## Carbon vacancies in crystals that contain carbon, defect formation energy and maximum shift of a host atom

Below are defect formation energy and maximum shift of a host atom for 15 carbon vacancies in crystals that contain carbon. The values were computed with PET-OMAD-S, using UPET 0.3.1.

| crystal | crystal structure | defect | defect formation energy (eV) | max. shift of a host atom (Å) |
|---|---|---|---|---|
| Ti4CN | Cmmm | C vacancy, cell of 23 atoms | 2.687 | 0.03 |
| Ti2InC | P6_3/mmc | C vacancy, cell of 31 atoms | 3.296 | 0.06 |
| Zr2InC | P6_3/mmc | C vacancy, cell of 31 atoms | 3.106 | 0.06 |
| Hf8C5 | R-3m | C vacancy (site 3 of 3), cell of 25 atoms | 2.075 | 0.06 |
| Hf5Al2C3 | R-3m | C vacancy (site 2 of 2), cell of 29 atoms | 3.061 | 0.07 |
| Si4GeC5 | P3m1 | C vacancy (site 1 of 5), cell of 39 atoms | 3.357 | 0.07 |
| ZrHf5C6 | C2/m | C vacancy (next to 4 Hf and 2 Zr), cell of 23 atoms | 1.492 | 0.08 |
| ZrHf7C8 | P4/mmm | C vacancy (site 3 of 4), cell of 31 atoms | 1.569 | 0.09 |
| Ti2CN | R-3m | C vacancy, cell of 31 atoms | 1.200 | 0.09 |
| SiC | P6_3mc | C vacancy (site 1 of 3), cell of 47 atoms | 3.334 | 0.09 |
| TaNbC2 | P-6m2 | C vacancy (next to 3 Nb and 2 Ta), cell of 31 atoms | 1.533 | 0.09 |
| TiTaNb2C4 | P4mm | C vacancy (next to 5 Nb and 1 Ti), cell of 31 atoms | 0.307 | 0.12 |
| Zr4TiC5 | C2/m | C vacancy (next to 1 Ti and 5 Zr), cell of 29 atoms | 0.953 | 0.17 |
| Si5PbC6 | Pm | C vacancy (site 1 of 6), cell of 23 atoms | 1.161 | 0.45 |
| Si2GeSnC2 | P3m1 | C vacancy (next to 4 Si), cell of 23 atoms | -0.472 | 1.32 |

As a tendency, maximum shift of a host atom is smaller in crystals whose defect formation energy is higher. The C vacancy in SiC and the C vacancy in Hf8C5 depart from this. The defect formation energy of the C vacancy in SiC is higher (3.334 eV against 2.075 eV), but its maximum shift of a host atom is larger (0.09 Å against 0.06 Å). The C vacancy in Si4GeC5 has the highest defect formation energy in the table (3.357 eV), the C vacancy in Si2GeSnC2 the lowest (-0.472 eV). The defects are neutral. Energies refer to atoms exchanged with the pure elements.